## Results for point defects in crystals that contain lithium: distance to the site's neighbours and change in volume per atom

For 12 point defects in crystals that contain lithium, the distance to the site's neighbours and change in volume per atom were calculated with PET-OMat-S in UPET. The results follow.

| crystal | crystal structure | defect | mean distance to neighbours (Å) | change in volume (%) |
|---|---|---|---|---|
| LiTa2AgO6 | R3 | Sn-doped, cell of 40 atoms | 2.08 | 0.17 |
| Li2In2SeS3 | C2 | 8.33% P | 2.55 | 0.58 |
| Li7VAs4 | C2/c | Te-doped, cell of 24 atoms | 2.76 | 3.37 |
| LiHS | Pmc2_1 | 25% Mn | 2.41 | -3.25 |
| LiCoAs | P4/nmm | 12.5% Ga | 2.70 | 0.20 |
| LiFeAs | P4/nmm | 12.5% Zn | 2.72 | -0.06 |
| Li4CuAgBi2 | R3m | 12.5% Sn | 3.01 | -1.54 |
| LiAl | R-3m | 12.5% Mg, +2% biaxial strain in the (111) plane | 2.83 | 1.08 |
| LiGe | I4_1/amd | 8.33% Si | 2.78 | -0.91 |
| Li4GeO4 | Cmcm | Al-doped, cell of 36 atoms | 1.79 | 0.36 |
| LiCuBr2 | Pmn2_1 | 12.5% Cd | 2.82 | 3.51 |
| Li3BS3 | Pnma | Be-doped, cell of 28 atoms | 2.02 | 1.09 |

Within this set, the change in volume per atom does not follow the distance to the site's neighbours in any recognizable way. The largest distance to the site's neighbours in the table belongs to Li4CuAgBi2 with 12.5% Sn (3.01 Å), the smallest to Al-doped Li4GeO4 (1.79 Å).